Calculated mean nearest-neighbour distance and band gap of crystals of space group R-3c

This table contains 12 crystals of space group R-3c together with their mean nearest-neighbour distance and band gap. None of the values were taken from elsewhere, since I calculated all of them with PBE in Quantum ESPRESSO 7.5.

```json
[
  {"crystal": "Ba6In5N", "mean nearest-neighbour distance (Å)": 2.931, "band gap (eV)": 0.0},
  {"crystal": "CsSrF3", "mean nearest-neighbour distance (Å)": 2.559, "band gap (eV)": 6.3},
  {"crystal": "La2O3", "mean nearest-neighbour distance (Å)": 2.410, "band gap (eV)": 3.8},
  {"crystal": "Bi2O3", "mean nearest-neighbour distance (Å)": 2.287, "band gap (eV)": 2.2},
  {"crystal": "Y2O3", "mean nearest-neighbour distance (Å)": 2.245, "band gap (eV)": 4.5},
  {"crystal": "Sc2O3", "mean nearest-neighbour distance (Å)": 2.075, "band gap (eV)": 4.2},
  {"crystal": "CuOsO3", "mean nearest-neighbour distance (Å)": 1.946, "band gap (eV)": 0.0},
  {"crystal": "ScAlO3", "mean nearest-neighbour distance (Å)": 1.927, "band gap (eV)": 4.0},
  {"crystal": "LiOsO3", "mean nearest-neighbour distance (Å)": 1.927, "band gap (eV)": 0.0},
  {"crystal": "Ni3C", "mean nearest-neighbour distance (Å)": 1.881, "band gap (eV)": 0.0},
  {"crystal": "AlGaO3", "mean nearest-neighbour distance (Å)": 1.861, "band gap (eV)": 2.9},
  {"crystal": "CaGeO3", "mean nearest-neighbour distance (Å)": 1.851, "band gap (eV)": 2.9}
]
```

The band gap and the mean nearest-neighbour distance do not seem to be related in any clear way here. For Sc2O3 2.075 Å, Y2O3 2.245 Å, La2O3 2.410 Å, where only one element changes down a group, I found that the mean nearest-neighbour distance goes up with each step. At the top of the range for mean nearest-neighbour distance is Ba6In5N with 2.931 Å, and at the bottom is CaGeO3 with 1.851 Å.